# Poisson's ratio, Debye temperature, longitudinal speed of sound and density of crystals that contain iridium

Listed are 10 crystals that contain iridium with their Poisson's ratio, Debye temperature, longitudinal speed of sound and density, all computed at the PBE level in VASP.

| crystal | structure | Poisson's ratio | elastic Debye temperature (K) | longitudinal speed of sound (km/s) | density (g/cm³) |
|---|---|---|---|---|---|
| Ir2Sb | antifluorite | 0.357 | 258.03 | 4.330 | 15.040 |
| PtIr | P4/mmm | 0.316 | 326.59 | 4.663 | 21.363 |
| CuIr | P4/nmm | 0.292 | 355.00 | 4.685 | 15.862 |
| ScIr3 | Cu3Au type | 0.299 | 348.69 | 4.867 | 16.814 |
| TiAlIr | P3m1 | 0.351 | 318.00 | 4.929 | 9.603 |
| FeIr3 | Cu3Au type | 0.261 | 401.67 | 5.147 | 18.743 |
| Ni3Ir | Cu3Au type | 0.305 | 419.40 | 5.416 | 12.946 |
| Al2RhIr | P4/mmm | 0.304 | 418.26 | 5.663 | 10.643 |
| Co3IrSi4 | R3 | 0.313 | 493.03 | 6.423 | 8.589 |
| RhIrO4 | Cmmm | 0.324 | 497.10 | 6.453 | 9.195 |

The longitudinal speed of sound mostly follows the Debye temperature, being higher in crystals whose Debye temperature is higher. CuIr is an exception: its Debye temperature is higher than that of TiAlIr (355.00 K against 318.00 K), yet its longitudinal speed of sound is lower (4.685 km/s against 4.929 km/s). The Debye temperature ranges from 258.03 K for Ir2Sb to 497.10 K for RhIrO4.